The maximum shift of a host atom, outward shift of the neighbours and defect formation energy in this table came from PET-MAD-S 1.6 calculations run in UPET 0.3.1, one for each of the 10 point defects in crystals that contain titanium.

| crystal | crystal structure | defect | max. shift of a host atom (Å) | mean outward shift of neighbours (Å) | defect formation energy (eV) |
|---|---|---|---|---|---|
| Hf2TiC3 | P-3m1 | Ti-on-Hf antisite, cell of 24 atoms | 0.05 | -0.047 | 0.285 |
| Ti3Ir | Pm-3n | Ti-on-Ir antisite, cell of 32 atoms | 0.05 | 0.054 | 0.566 |
| HfTi2N3 | Immm | Hf-on-Ti antisite, cell of 30 atoms | 0.05 | 0.030 | 0.154 |
| Hf2TiN3 | I4/mmm | Hf vacancy, cell of 29 atoms | 0.14 | 0.092 | 2.224 |
| ZrTiCN | P4/mmm | N vacancy, cell of 31 atoms | 0.15 | 0.109 | 3.059 |
| TiNbAlC | P-6m2 | C-on-Al antisite (next to 6 Al and 6 Ti), +0.5% biaxial strain in the (0001) plane, cell of 32 atoms | 0.17 | -0.022 | 3.425 |
| Ti3PtSi4 | Pm | Ti vacancy (site 2 of 3), cell of 31 atoms | 0.17 | -0.054 | 2.296 |
| Ti2P | P-62m | P vacancy (site 2 of 2), cell of 26 atoms | 0.23 | -0.083 | 3.899 |
| PbTiO3 | P4mm | Pb-on-Ti antisite, cell of 30 atoms | 0.28 | 0.156 | 7.933 |
| Ti5Ga4 | P6_3/mcm | Ti vacancy (11-fold site), cell of 35 atoms | 0.45 | -0.105 | 0.792 |

We saw defect formation energy follow maximum shift of a host atom in the main, so that a larger maximum shift of a host atom usually went with a higher defect formation energy. One exception was the Ti vacancy in Ti5Ga4 against the C-on-Al antisite in TiNbAlC. The Ti vacancy in Ti5Ga4 had the larger maximum shift of a host atom (0.45 Å against 0.17 Å), yet its defect formation energy was lower, 0.792 eV against 3.425 eV. When we split the table, the 3 crystals that contain hafnium averaged a defect formation energy of 0.888 eV and the rest one of 3.139 eV. The highest defect formation energy in the table belonged to the Pb-on-Ti antisite in PbTiO3 (7.933 eV), and the lowest defect formation energy belonged to the Hf-on-Ti antisite in HfTi2N3 (0.154 eV). All defects were taken as neutral, with energies referred to atoms exchanged with the pure elements.